This log entry collects the ionisation energy, electron affinity and minimum direct gap of 6 films with (110) faces, calculated at the PBE+D3(BJ) level in GPAW. Relaxation of the structures was done separately, with PBE, ahead of these runs.

| crystal | crystal structure | film | ionisation energy (eV) | electron affinity (eV) | minimum direct gap (eV) |
|---|---|---|---|---|---|
| BaS(110) | rock salt | 11.4 Å | 3.7 | 2.108 | 1.6 |
| LiCuH2(110) | I-42d | 6.0 Å | 4.3 | 2.599 | 2.3 |
| SiC(110) | zinc blende | 13.9 Å, H-capped | 5.1 | 3.389 | 1.7 |
| SiS2(110) | I-42d | 10.0 Å | 6.8 | 4.304 | 2.5 |
| SiGeO4(110) | C222_1 | 10.2 Å | 8.3 | 4.362 | 4.0 |
| CdS(110) | zinc blende | 10.5 Å | 6.0 | 4.441 | 1.5 |

The largest electron affinity in the table belongs to CdS(110) (4.441 eV), the smallest electron affinity to BaS(110) (2.108 eV). There is a general tendency for a higher ionisation energy to come with a larger electron affinity. An exception is SiS2(110) against CdS(110). Its ionisation energy is higher (6.8 eV against 6.0 eV), yet its electron affinity is smaller (4.304 eV against 4.441 eV).